# Results for crystals of space group Cm: transverse speed of sound and volume per atom

This entry gives the calculated transverse speed of sound and volume per atom for 10 crystals of space group Cm, obtained with PET-OMAD-S in UPET 0.3.1.

```
crystal,transverse speed of sound (km/s),volume per atom (Å³)
B6AsP5,6.092,11.87
Zn3CdO4,2.225,12.80
Pb4IBr7,1.002,36.98
Sc5InN6,4.039,13.37
Ga2In4As3N3,2.211,19.51
MgZn3Hg2Se6,1.678,24.99
AlGaIn4Sb2P4,2.428,26.24
Cd4SeS3,1.780,25.57
Si8Sn3C,3.296,20.96
Sc3SbTe5Se,1.809,28.68
```

Of all entries, B6AsP5 has the highest transverse speed of sound (6.092 km/s) and Pb4IBr7 the lowest transverse speed of sound (1.002 km/s). A larger volume per atom generally goes along with a lower transverse speed of sound in this table, although the trend is not strict. One exception involves AlGaIn4Sb2P4 and Ga2In4As3N3. The volume per atom of AlGaIn4Sb2P4 (26.24 Å³) exceeds that of Ga2In4As3N3 (19.51 Å³), while its transverse speed of sound (2.428 km/s) is higher than that of Ga2In4As3N3 (2.211 km/s). The 3 crystals that contain selenium have a mean transverse speed of sound of 1.756 km/s, the others a mean of 3.042 km/s.